**Crystals of space group Pmm2 that contain vanadium: volume per atom, density, maximum zone-centre phonon frequency without LO shift and formation energy**

This table reports calculated volume per atom, density, maximum zone-centre phonon frequency without LO shift and formation energy for 10 crystals of space group Pmm2 that contain vanadium. The calculations were made with MACE-MPA-0 in MACE. These calculations say nothing about whether every crystal listed can be made, and some exist only on paper.

| crystal | volume per atom (Å³) | density (g/cm³) | max. phonon at Γ, no LO shift (cm⁻¹) | formation energy (eV/atom) |
|---|---|---|---|---|
| V2W2CN3 | 9.53 | 11.410 | 582 | −0.4271 |
| HfTi3V2N6 | 9.70 | 7.248 | 605 | −1.5206 |
| VWC2 | 9.84 | 10.923 | 606 | −0.1840 |
| NbVCN | 10.21 | 6.904 | 530 | −0.5795 |
| Nb2VWC4 | 10.77 | 9.034 | 590 | −0.1662 |
| HfTi2VSi4 | 15.19 | 5.980 | 387 | −0.4381 |
| ZrHfV2Si4 | 15.66 | 6.415 | 375 | −0.4334 |
| Zr3Ti4VSi8 | 15.75 | 4.881 | 372 | −0.5018 |
| Zr2TiVSi4 | 16.26 | 5.025 | 361 | −0.5007 |
| ZrTiTaV | 17.84 | 8.630 | 174 | 0.1529 |

Where one crystal has a larger volume per atom than another, its maximum zone-centre phonon frequency without LO shift is in most cases lower. VWC2 does not fit this tendency: its volume per atom is larger than that of V2W2CN3 (9.84 Å³ against 9.53 Å³), yet its maximum zone-centre phonon frequency without LO shift is higher (606 cm⁻¹ against 582 cm⁻¹). The volume per atom is largest for ZrTiTaV and smallest for V2W2CN3, with values of 17.84 Å³ and 9.53 Å³. The mean volume per atom is 16.38 Å³ for the 4 crystals that contain zirconium and 10.87 Å³ for the others.